This table reports calculated density and volume per atom for 17 crystals of space group C2. The calculations used PBEsol in GPAW. The mean atomic mass is not a result of the calculations but follows directly from the chemical formula.

```
crystal	mean atomic mass (u)	density (g/cm³)	volume per atom (Å³)
TaNb3N4	64.46	10.083	10.62
LuScSi2O7	35.28	4.875	12.02
Ti2Si3Ge	42.10	4.904	14.26
TaVP2	73.46	8.491	14.37
Hf2Si3Ge	85.64	8.784	16.19
WSi3O8	33.01	3.363	16.30
Zr2Si3Ge	56.56	5.678	16.54
ZrSi3O8	25.29	2.354	17.84
Li6HS2I	23.37	2.150	18.05
Sc2In2P3F3	46.95	3.912	19.93
Ga2Cu2Te3S	85.17	5.770	24.51
Ba4Si7Ge	68.21	4.502	25.16
TeSe2	95.18	6.088	25.96
Te2Se	111.39	6.451	28.67
Al2In4Sb3As3	91.94	5.245	29.11
Cu3AgHg2Sn2Te8	122.37	6.717	30.25
Te8S	116.98	6.372	30.49
```

For the majority of entries, a higher mean atomic mass is accompanied by a larger volume per atom. TaNb3N4 and Li6HS2I depart from this tendency. TaNb3N4 has the higher mean atomic mass (64.46 u against 23.37 u), yet its volume per atom (10.62 Å³) is smaller than that of Li6HS2I (18.05 Å³).

A similar departure occurs for Hf2Si3Ge and Sc2In2P3F3. Although Hf2Si3Ge has the higher mean atomic mass (85.64 u, compared with 46.95 u for Sc2In2P3F3), the volume per atom of Hf2Si3Ge is smaller, at 16.19 Å³ against 19.93 Å³. The mean volume per atom is 27.98 Å³ among the 5 crystals that contain tellurium and 17.53 Å³ among the remainder. Te8S has the largest volume per atom in the table (30.49 Å³), and TaNb3N4 the smallest volume per atom (10.62 Å³). The volume per atom does not change monotonically along Ti2Si3Ge 14.26 Å³, Zr2Si3Ge 16.54 Å³, Hf2Si3Ge 16.19 Å³, although only one element is replaced by the next one down its group.